## Density and volume per atom across crystals of two elements

Ran 9 crystals of two elements in VASP 6.6.1 with r2SCAN+D3(BJ). The table lists the resulting density and volume per atom. The mean atomic mass column comes from the formula, not from the calculations.

| crystal | structure | density (g/cm³) | volume per atom (Å³) | mean atomic mass (u) |
|---|---|---|---|---|
| BiSb | R3m | 8.3 | 32.99 | 165.37 |
| HfBe2 | P6/mmm | 8.5 | 12.82 | 65.50 |
| ZrO | P4/mmm | 6.0 | 14.77 | 53.61 |
| HgTe | zinc blende | 7.8 | 34.92 | 164.09 |
| SnSe2 | CdI2 type | 5.8 | 26.31 | 92.22 |
| BN | wurtzite | 3.5 | 5.88 | 12.41 |
| SnTe | zinc blende | 4.5 | 45.41 | 123.16 |
| LiF | rock salt | 2.8 | 7.67 | 12.97 |
| TlB | zinc blende | 9.0 | 19.88 | 107.59 |

Trend: higher mean atomic mass, larger volume per atom. It holds for most rows, not all. BiSb is an exception with respect to SnTe. Its mean atomic mass is higher (165.37 u against 123.16 u), but its volume per atom is smaller (32.99 Å³ against 45.41 Å³). SnTe has the largest volume per atom in the table, 45.41 Å³. BN has the smallest, 5.88 Å³.